## Mean nearest-neighbour distance and density of selected crystals that contain lead

Using MACE-MPA-0+D3(BJ) within MACE 0.3.16, we calculated the mean nearest-neighbour distance and density of 11 crystals that contain lead. The results are collected in the table. The mean atomic mass is fixed by the chemical formula and therefore does not depend on the calculations. These results do not show that every crystal considered can be synthesised. Several of the structures are hypothetical.

| crystal | mean atomic mass (u) | mean nearest-neighbour distance (Å) | density (g/cm³) |
|---|---|---|---|
| Cs2PbO3 (Cmcm) | 86.8 | 2.4070 | 6.36 |
| Sr2PbO4 (I4/mmm) | 63.8 | 2.1944 | 6.48 |
| Si2SnPbO8 (Imm2) | 42.5 | 1.8198 | 6.64 |
| MgPbO3 (R3c) | 55.9 | 2.0725 | 7.61 |
| TiPbTeO2 (P4/mmm) | 82.9 | 2.3437 | 7.63 |
| ZrTiPb2O6 (Fm-3m) | 64.9 | 2.1601 | 8.04 |
| PbGeO3 (Cmcm) | 65.6 | 2.0589 | 8.68 |
| ScTaPb2O6 (Pmm2) | 73.6 | 2.0669 | 8.81 |
| HfTi2Pb3O9 (Cmmm) | 69.3 | 2.1065 | 8.86 |
| BaHf2PbO6 (P4/mmm) | 79.8 | 2.2480 | 9.19 |
| Hf2TiSnPb4O12 (I4mm) | 77.2 | 2.0954 | 9.25 |

Crystals with a higher mean atomic mass tend to have a larger mean nearest-neighbour distance. This tendency is not without exceptions. Although ScTaPb2O6 has the higher mean atomic mass (73.6 u against 63.8 u for Sr2PbO4), its mean nearest-neighbour distance of 2.0669 Å is smaller than that of Sr2PbO4, 2.1944 Å. Likewise, PbGeO3 does not follow the trend when compared with MgPbO3: its mean atomic mass is higher (65.6 u against 55.9 u), whereas its mean nearest-neighbour distance, at 2.0589 Å, is smaller than the 2.0725 Å of MgPbO3. Among the crystals considered, Cs2PbO3 has the largest mean nearest-neighbour distance (2.4070 Å), while Si2SnPbO8 has the smallest (1.8198 Å).